### Effective hole mass and effective electron mass across crystals that contain oxygen

For 9 crystals that contain oxygen, the effective hole mass and effective electron mass below were calculated with PBE in VASP. Before these calculations, each structure was relaxed with r2SCAN.

```
crystal,structure,hole mass (mₑ),electron mass (mₑ)
Mg4ZnO5,C2/m,1.239,0.331
Sr2TaInO6,Fm-3m,1.285,0.363
LuInSi2O7,C2,2.926,0.454
BaSr2Hf3O9,P-3m1,1.244,0.476
BaSr2Zr3O9,P-3m1,1.272,0.504
BaSr2Ti3O9,P-3m1,1.177,0.578
Ba3HfTi2O9,P-3m1,1.217,0.658
Ba3Hf2TiO9,P-3m1,1.231,0.726
Y2O3,P2_1/m,1.201,0.991
```

Where the effective electron mass is larger, the effective hole mass is mostly smaller. One exception: LuInSi2O7 has a larger effective electron mass than Mg4ZnO5 (0.454 mₑ against 0.331 mₑ), while its effective hole mass is larger (2.926 mₑ against 1.239 mₑ). Another pair runs against the tendency: Ba3Hf2TiO9 has the larger effective electron mass (0.726 mₑ, against 0.578 mₑ for BaSr2Ti3O9) but the larger effective hole mass (1.231 mₑ, against 1.177 mₑ).